This table holds calculated mean nearest-neighbour distance, density of states near the Fermi level and formation energy for 12 crystals that contain platinum. The method is PBEsol, and the program is VASP.

| crystal | mean nearest-neighbour distance (Å) | DOS within 0.2 eV of the Fermi level (states/eV per atom) | formation energy (eV/atom) |
|---|---|---|---|
| PtRu2 (R32) | 2.6759 | 1.1 | 0.0554 |
| Pd5Pt3 (Cmm2) | 2.7429 | 2.0 | −0.0215 |
| Fe2Ni4PdPt (Pmm2) | 2.5035 | 0.8 | −0.0909 |
| Pt7Sb (Fm-3m) | 2.8070 | 1.1 | −0.1099 |
| Cr3Pt2Re3 (Amm2) | 2.5343 | 0.9 | −0.1200 |
| Zn2AuPtGe2 (R3m) | 2.5572 | 0.3 | −0.2353 |
| PtPb3S4 (Cmmm) | 2.6355 | 0.3 | −0.3079 |
| Pd2Pt2SiGe (P-6m2) | 2.5448 | 0.6 | −0.3825 |
| Pd2Pt2GeSn (Pmmm) | 2.5332 | 0.3 | −0.4155 |
| FePt3Si4 (R3) | 2.3959 | 0.4 | −0.4914 |
| CoPtSi2 (Pmn2_1) | 2.3197 | 0.2 | −0.6892 |
| La2AgPtGe2 (P-6m2) | 2.7814 | 0.6 | −0.8569 |

Crystals with a higher formation energy mostly have a higher density of states near the Fermi level as well. Compare Zn2AuPtGe2 with La2AgPtGe2. With −0.2353 eV/atom, Zn2AuPtGe2 has the higher formation energy (against −0.8569 eV/atom), yet its density of states near the Fermi level of 0.3 states/eV per atom is lower than the 0.6 states/eV per atom of La2AgPtGe2. Density of states near the Fermi level ranges from 0.2 states/eV per atom for CoPtSi2 to 2.0 states/eV per atom for Pd5Pt3.